# Niobium-doped crystals: change in volume per atom and distance to the site's neighbours

For 6 niobium-doped crystals, we calculated the change in volume per atom and distance to the site's neighbours with SevenNet-l3i5, using SevenNet. The results are collected in the table that follows.

| crystal | crystal structure | defect | change in volume (%) | mean distance to neighbours (Å) |
|---|---|---|---|---|
| Sr3ZrTi2O9 | P-3m1 | Nb-doped, cell of 45 atoms | 1.446 | 2.010 |
| MgWO4 | P2/c | Nb-doped, cell of 24 atoms | 1.244 | 2.048 |
| CaTa4O11 | P6_322 | Nb-doped, cell of 32 atoms | 0.305 | 2.016 |
| Ta15W | Pm-3m | Nb-doped, cell of 32 atoms | 0.024 | 2.879 |
| ZrO2 | I4_1/amd | Nb-doped, cell of 30 atoms | -0.758 | 2.043 |
| ZrRuAs | P-62m | Nb-doped, cell of 27 atoms | -0.772 | 3.054 |

As a rule of thumb, the change in volume per atom runs against the distance to the site's neighbours here. A crystal whose distance to the site's neighbours is larger mostly has a change in volume per atom that is smaller. One exception is Nb-doped MgWO4. Its distance to the site's neighbours of 2.048 Å is larger than the 2.016 Å of Nb-doped CaTa4O11, but its change in volume per atom, at 1.244 %, is larger than that of Nb-doped CaTa4O11, at 0.305 %.